Here are 7 point defects in crystals that contain titanium. The columns show maximum shift of a host atom and defect formation energy. These are calculated values. The method is SevenNet-l3i5, and the program is SevenNet.

| crystal | crystal structure | defect | max. shift of a host atom (Å) | defect formation energy (eV) |
|---|---|---|---|---|
| TiZnO3 | R-3 | Ti vacancy, cell of 39 atoms | 0.434 | 13.35 |
| SrTiO3 | Amm2 | Sr vacancy, cell of 39 atoms | 0.130 | 8.20 |
| ZrTi4N5 | I4/m | Ti vacancy, cell of 29 atoms | 0.148 | 3.04 |
| Hf2TiNb3N6 | P3m1 | N vacancy (site 3 of 6), cell of 47 atoms | 0.065 | 2.10 |
| Ti4Al2WC3 | R3m | W vacancy, cell of 39 atoms | 0.083 | 1.97 |
| Na2Ti3Cl8 | R3m | Na vacancy (site 1 of 2), cell of 25 atoms | 0.061 | 1.04 |
| Ba3Ti2TaO9 | P4/mmm | Ta-on-Ti antisite, cell of 30 atoms | 0.082 | 1.03 |

Compare the defect formation energy with the maximum shift of a host atom. Crystals with a higher defect formation energy mostly have a larger maximum shift of a host atom too. This is a tendency, not a rule. The Sr vacancy in SrTiO3 and the Ti vacancy in ZrTi4N5 break this trend. The Sr vacancy in SrTiO3 has the higher defect formation energy of the two, 8.20 eV against 3.04 eV. Yet its maximum shift of a host atom is smaller: 0.130 Å against 0.148 Å. The top value of the defect formation energy belongs to the Ti vacancy in TiZnO3: 13.35 eV. The bottom value belongs to the Ta-on-Ti antisite in Ba3Ti2TaO9: 1.03 eV. Two conventions apply. The defects are neutral. Atoms are exchanged with the pure elements.